Density of states near the Fermi level and substitution energy for a set of point defects in crystals that contain zirconium

The density of states near the Fermi level and substitution energy of 11 point defects in crystals that contain zirconium are collected here. Each value is the result of a calculation with PBEsol in Quantum ESPRESSO 7.5.

\begin{tabular}{lrrrr}
\hline
crystal & crystal structure & defect & DOS within 0.4 eV of the Fermi level (states/eV per atom) & substitution energy (eV) \\
\hline
ZrTi3N4 & Pm-3m & Pb-doped, cell of 32 atoms & 0.40 & 8.8 \\
ZrHfTiN3 & P3m1 & Sn-doped, +3\% biaxial strain in the (0001) plane, cell of 24 atoms & 0.37 & 6.1 \\
Zr3TiN4 & P4/mmm & P-doped, cell of 32 atoms & 0.38 & 3.8 \\
ZrTiN2 & P-6m2 & W-doped, cell of 36 atoms & 0.33 & 2.7 \\
ZrTi2CN2 & I4/mmm & V-doped, cell of 30 atoms & 0.38 & 1.6 \\
Zr3NbC4 & R-3m & B-doped, cell of 32 atoms & 0.26 & 1.1 \\
ZrV2 & I4\_1/amd & Hf-doped, −1.2\% biaxial strain in the (001) plane, cell of 24 atoms & 1.76 & -0.1 \\
ZrN & rock salt & O-doped, cell of 54 atoms & 0.32 & -1.3 \\
Zr4HfN5 & Immm & O-doped, cell of 30 atoms & 0.32 & -1.3 \\
Zr5HfN6 & Pmmm & O-doped, cell of 24 atoms & 0.32 & -1.4 \\
ZrC & rock salt & O-doped, cell of 32 atoms & 0.19 & -4.7 \\
\hline
\end{tabular}

At one end of the substitution energy column stands Pb-doped ZrTi3N4 with 8.8 eV. At the other end stands O-doped ZrC with -4.7 eV. Where the substitution energy is higher, the density of states near the Fermi level is mostly higher too. Sn-doped ZrHfTiN3 and Hf-doped ZrV2 go against this. Although Sn-doped ZrHfTiN3 has the higher substitution energy of the two (6.1 eV and -0.1 eV), its density of states near the Fermi level of 0.37 states/eV per atom is lower than the 1.76 states/eV per atom of Hf-doped ZrV2. Of the crystals listed, 5 contain titanium. Their mean substitution energy is 4.6 eV, while the remaining crystals average -1.3 eV.